### Crystals with the cubic perovskite structure, calculated band gap and lattice parameter a

The table lists the band gap and lattice parameter a of 7 crystals with the cubic perovskite structure, as calculated with r2SCAN in VASP. No calculation is needed for the mean atomic mass, which is given by the formula.

<table>
<tr><th>crystal</th><th>band gap (eV)</th><th>a (Å)</th><th>mean atomic mass (u)</th></tr>
<tr><td>ScTiO3</td><td>0.00</td><td>3.8167</td><td>28</td></tr>
<tr><td>YTiO3</td><td>0.00</td><td>3.8636</td><td>37</td></tr>
<tr><td>LaTiO3</td><td>0.00</td><td>3.9348</td><td>47</td></tr>
<tr><td>BaGeO3</td><td>0.00</td><td>3.9206</td><td>52</td></tr>
<tr><td>RbHgH3</td><td>0.00</td><td>4.1590</td><td>58</td></tr>
<tr><td>PbZrO3</td><td>2.82</td><td>4.1529</td><td>69</td></tr>
<tr><td>VPbS3</td><td>0.00</td><td>4.6547</td><td>71</td></tr>
</table>

The largest lattice parameter a in the table is found for VPbS3 (4.6547 Å), the smallest for ScTiO3 (3.8167 Å). In general, the mean atomic mass is higher where the lattice parameter a is larger. An exception is found for LaTiO3 and BaGeO3: the lattice parameter a of LaTiO3 is larger (3.9348 Å against 3.9206 Å), yet its mean atomic mass is lower (47 u against 52 u). A mean lattice parameter a of 3.8717 Å is found for the 3 crystals that contain titanium, compared with 4.2218 Å for the rest.